For 10 crystals of space group Cm I computed the effective hole mass and volume per atom with r2SCAN in VASP, and the results are collected in the table below.

```json
[
  {"crystal": "AlGaIn3Sb5", "hole mass (mₑ)": 0.1, "volume per atom (Å³)": 32.7},
  {"crystal": "ZnIn2TeSe3", "hole mass (mₑ)": 0.3, "volume per atom (Å³)": 29.3},
  {"crystal": "ZnCd5SeS5", "hole mass (mₑ)": 0.4, "volume per atom (Å³)": 24.9},
  {"crystal": "Al3Ga3Sb2As3P", "hole mass (mₑ)": 0.2, "volume per atom (Å³)": 24.3},
  {"crystal": "Mg5TeSe2S2", "hole mass (mₑ)": 0.8, "volume per atom (Å³)": 20.4},
  {"crystal": "Al3GaPN3", "hole mass (mₑ)": 0.4, "volume per atom (Å³)": 12.7},
  {"crystal": "Mg2Zn3CdO6", "hole mass (mₑ)": 0.8, "volume per atom (Å³)": 12.5},
  {"crystal": "Si2Ge3SnC6", "hole mass (mₑ)": 0.4, "volume per atom (Å³)": 12.0},
  {"crystal": "MgZn2O3", "hole mass (mₑ)": 0.9, "volume per atom (Å³)": 11.8},
  {"crystal": "TaNbAl2O8", "hole mass (mₑ)": 2.8, "volume per atom (Å³)": 11.8}
]
```

As a rough rule in this table, the volume per atom is smaller for crystals whose effective hole mass is larger, although not every pair follows it. This does not hold for Mg5TeSe2S2 and Si2Ge3SnC6: the effective hole mass of Mg5TeSe2S2 is larger (0.8 mₑ compared with 0.4 mₑ), but its volume per atom is larger, 20.4 Å³ against 12.0 Å³. Averaged over the 3 entries that contain oxygen, the volume per atom is 12.0 Å³, while the remaining crystals average 22.3 Å³.